Crystals of space group I4/m that contain nickel: formation energy, lattice parameter a and density

For 9 crystals of space group I4/m that contain nickel we have calculated the formation energy, lattice parameter a and density with SevenNet-0, using SevenNet, and the results are collected in the following table. The mean atomic mass in the table is not a result of the calculations but follows directly from the formula.

```
crystal,mean atomic mass (u),formation energy (eV/atom),a (Å),density (g/cm³)
NbNi4,66,-0.259,5.73,9.057
CoNi2Pt12,168,-0.020,6.20,18.719
Ni2CuPt12,168,-0.035,6.17,18.723
Ni2Pt12Ru,171,-0.001,6.21,18.916
Ni4Re,84,-0.063,5.64,12.005
Ni4W,84,-0.173,5.69,11.875
Ni4Mo,66,-0.140,5.67,9.377
FeNi2Pt12,168,-0.031,6.18,18.745
CrNi4,57,-0.070,5.56,8.760
```

We can see a general tendency here: where the density is higher, the formation energy is mostly higher as well. The tendency does not hold for Ni4W and CrNi4. With a higher density (11.875 g/cm³ against 8.760 g/cm³), Ni4W still has a lower formation energy (-0.173 eV/atom against -0.070 eV/atom). Averaging over the 4 crystals that contain platinum, we obtain a formation energy of -0.022 eV/atom, whereas the rest of the table gives -0.141 eV/atom.